## Work function and density of states near the Fermi level for a set of films with (111) faces

Each row gives the calculated work function and density of states near the Fermi level of one of 8 films with (111) faces (LDA, GPAW 26.7.0).

| crystal | crystal structure | film | work function (eV) | DOS within 0.2 eV of the Fermi level (states/eV per atom) |
|---|---|---|---|---|
| LuYMg6(111) | – | 10 Å, Y at the surface | 3.6 | 0.77 |
| LuMg3(111) | – | 10 Å, Lu at the surface | 3.7 | 0.81 |
| LuMg6Sc(111) | – | 10 Å, Sc at the surface | 3.8 | 0.93 |
| Li3Sb(111) | Cu3Au type | 7.1 Å | 4.0 | 0.45 |
| Mg3Cd(111) | Cu3Au type | 10.0 Å | 4.1 | 0.46 |
| Al(111) | fcc | 18.7 Å | 4.2 | 0.40 |
| NiSi2(111) | fluorite | 9.3 Å | 4.6 | 0.31 |
| Ag3Hg(111) | Cu3Au type | 4.7 Å | 4.9 | 0.40 |

Of all entries, LuMg6Sc(111) has the highest density of states near the Fermi level, at 0.93 states/eV per atom, while NiSi2(111) has the lowest, at 0.31 states/eV per atom. Crystals with a higher density of states near the Fermi level mostly have a smaller work function. LuMg6Sc(111) goes against this: its density of states near the Fermi level is higher than that of LuYMg6(111) (0.93 states/eV per atom against 0.77 states/eV per atom), yet its work function is larger (3.8 eV against 3.6 eV).